We calculated the density and volume per atom of 11 crystals of space group Fm-3m with MACE-MPA-0+D3(BJ) in MACE and give the results in the table. The mean atomic mass is read off the formula, so it does not depend on the calculations.

| crystal | mean atomic mass (u) | density (g/cm³) | volume per atom (Å³) |
|---|---|---|---|
| RbKMg2F6 | 28.7 | 3.598 | 13.254 |
| Na2InAgF6 | 38.3 | 3.600 | 17.652 |
| RbKCd2F6 | 46.3 | 4.321 | 17.809 |
| Rb2PdBr6 | 84.1 | 4.498 | 31.040 |
| LiLaSn2O6 | 47.9 | 6.057 | 13.139 |
| NaLaSn2O6 | 49.5 | 6.211 | 13.242 |
| KLaSn2O6 | 51.1 | 6.316 | 13.445 |
| Sr2LuFeO6 | 50.2 | 6.421 | 12.984 |
| Ba2GdSbO6 | 65.0 | 6.987 | 15.439 |
| Ba2SnPbO6 | 69.7 | 7.597 | 15.224 |
| Ba2TaBiO6 | 76.1 | 7.788 | 16.217 |

The highest density in the set belongs to Ba2TaBiO6 at 7.788 g/cm³, the lowest to RbKMg2F6 at 3.598 g/cm³. Sorting by mean atomic mass roughly sorts by density as well, in the same direction. This does not hold for Rb2PdBr6 against Sr2LuFeO6. With 84.1 u its mean atomic mass is higher than the 50.2 u of Sr2LuFeO6, but its density is lower: 4.498 g/cm³ compared with 6.421 g/cm³. Volume per atom: 31.040 Å³ for Rb2PdBr6, 12.984 Å³ for Sr2LuFeO6. This explains why Rb2PdBr6 is the less dense of the two although its atoms are heavier. Density is mass over volume, and here the volume wins. Averaged over the 7 crystals that contain oxygen, the density is 6.768 g/cm³. Over the rest it is 4.004 g/cm³.